Comparing mean nearest-neighbour distance and density across crystals that contain carbon

We calculated the mean nearest-neighbour distance and density of 14 crystals that contain carbon with PBEsol. The calculations were run in Quantum ESPRESSO. The results are in the table. The mean atomic mass is fixed by the formula. The calculations do not change it.

| crystal | mean nearest-neighbour distance (Å) | density (g/cm³) | mean atomic mass (u) |
|---|---|---|---|
| CO2 (I-42d) | 1.395 | 3.197 | 14.67 |
| In2C3N6 (R-3c) | 1.406 | 3.753 | 31.79 |
| Nb2Si3C5 (R3m) | 1.938 | 4.649 | 33.01 |
| Zr3SnC4 (P-43m) | 2.184 | 5.679 | 55.05 |
| GeSn14C (F-43m) | 2.597 | 5.828 | 109.16 |
| La2HC (R-3m) | 2.634 | 6.370 | 72.71 |
| HfSiC2 (P6_3mc) | 1.944 | 7.373 | 57.65 |
| Nb2CO (R-3m) | 2.189 | 7.916 | 53.46 |
| Ga2InTl3C3 (P-62m) | 2.386 | 8.928 | 100.38 |
| HfNb4C2N3 (R3m) | 2.200 | 9.374 | 61.62 |
| TiTaC2 (R-3m) | 2.179 | 10.053 | 63.21 |
| Hf2NbC3 (Immm) | 2.263 | 11.419 | 80.99 |
| Ta3NbC4 (Pm-3m) | 2.220 | 12.967 | 85.47 |
| Ta3W2C5 (R-3m) | 2.190 | 15.125 | 97.06 |

- The highest density belongs to Ta3W2C5, with 15.125 g/cm³. The lowest density belongs to CO2, with 3.197 g/cm³.
- There is a trend in the table. Crystals with a higher density tend to have a higher mean atomic mass.
- TiTaC2 does not fit the trend when compared with GeSn14C. It has the higher density of the two (10.053 g/cm³ and 5.828 g/cm³). However, its mean atomic mass is lower (63.21 u and 109.16 u).
- GeSn14C is less dense than TiTaC2 even with heavier atoms. Its volume per atom is larger. It is 31.10 Å³ for GeSn14C and 10.44 Å³ for TiTaC2.
- The same happens with Hf2NbC3 and Ga2InTl3C3. Hf2NbC3 has a higher density than Ga2InTl3C3, 11.419 g/cm³ compared with 8.928 g/cm³. Its mean atomic mass is lower, though: 80.99 u compared with 100.38 u.
- The volume per atom is 18.67 Å³ for Ga2InTl3C3. For Hf2NbC3 it is 11.78 Å³. This larger volume makes Ga2InTl3C3 less dense, although its atoms are heavier.
- 3 crystals in the table contain tantalum. Their mean density is 12.715 g/cm³. The other crystals have a mean density of 6.771 g/cm³.